## Table of ionisation energy and minimum direct gap for films with (11-20) faces

Ionisation energy and minimum direct gap were calculated for 11 films with (11-20) faces with PBEsol in VASP and are collected below.

```
crystal           crystal structure                    film  ionisation energy (eV)  minimum direct gap (eV)
Mg3ZnS4(11-20)                 R-3m                   3.6 Å                   6.333                      3.1
MgCdS2(11-20)                   R3m                   8.1 Å                   6.300                      2.4
AlBiO3(11-20)                   R-3                  10.1 Å                   5.848                      2.6
CdSe(11-20)                wurtzite                   8.6 Å                   5.841                      1.6
Mg4TeS3(11-20)                 P3m1                   8.3 Å                   5.747                      2.5
Cd2TeSe(11-20)                 P3m1                  11.1 Å                   5.450                      1.3
CdPbS2(11-20)                  R-3m                   4.0 Å                   5.143                      2.3
ZnSnTeC(11-20)                  R3m                   3.8 Å                   5.064                      1.5
Cd4BiPCl2(11-20)                  –  9 Å, Bi at the surface                   4.750                      0.7
SrCuSb(11-20)              P6_3/mmc                   4.5 Å                   3.889                      1.1
YAlN2(11-20)                   P3m1                   3.4 Å                   3.784                      1.7
```

In most rows a higher ionisation energy goes with a larger minimum direct gap. Cd2TeSe(11-20) vs YAlN2(11-20): the ionisation energy of Cd2TeSe(11-20) is higher (5.450 eV vs 3.784 eV), its minimum direct gap smaller (1.3 eV vs 1.7 eV). Contrary to the trend.

Mg3ZnS4(11-20) has the largest minimum direct gap in the table, 3.1 eV. Cd4BiPCl2(11-20) has the smallest, 0.7 eV. The ionisation energy of AlBiO3(11-20) (5.848 eV) is close to that of CdSe(11-20) (5.841 eV), but their minimum direct gap values are 2.6 eV and 1.6 eV.